The table below lists the minimum direct gap, density and mean nearest-neighbour distance of 9 crystals of space group R3m that contain phosphorus, as calculated with LAK in VASP 6.6.1. The mean atomic mass in the table is not a result of the calculations but follows directly from the chemical formula.

```
crystal,minimum direct gap (eV),mean atomic mass (u),density (g/cm³),mean nearest-neighbour distance (Å)
Ga2AsP,1.590,61.34,4.5,2.42
HfZnP2,1.980,76.45,5.4,2.46
InBP2,0.640,46.89,4.1,2.15
Al2SbP,0.981,51.67,3.4,2.47
GaBP2,1.739,35.62,3.6,2.09
Al3Ga2As2P3,2.024,46.32,3.5,2.41
B2SbP,1.792,43.59,4.8,2.05
Al2AsP,2.991,39.96,3.0,2.41
GaAlP2,1.675,39.66,3.1,2.31
```

The largest mean nearest-neighbour distance in the table belongs to Al2SbP (2.47 Å), the smallest to B2SbP (2.05 Å). In general, a larger mean nearest-neighbour distance goes together with a higher mean atomic mass in this set, although the relation is not strict. One departure from this pattern concerns Al2AsP and InBP2. The mean nearest-neighbour distance of Al2AsP is larger (2.41 Å against 2.15 Å), while its mean atomic mass is lower (39.96 u against 46.89 u). GaAlP2 and B2SbP likewise depart from the tendency: GaAlP2 has the larger mean nearest-neighbour distance (2.31 Å against 2.05 Å), but its mean atomic mass of 39.66 u is lower than that of B2SbP, which is 43.59 u. With almost equal mean nearest-neighbour distance, namely 2.46 Å for HfZnP2 and 2.47 Å for Al2SbP, the two crystals nevertheless show a clear difference in mean atomic mass: 76.45 u and 51.67 u.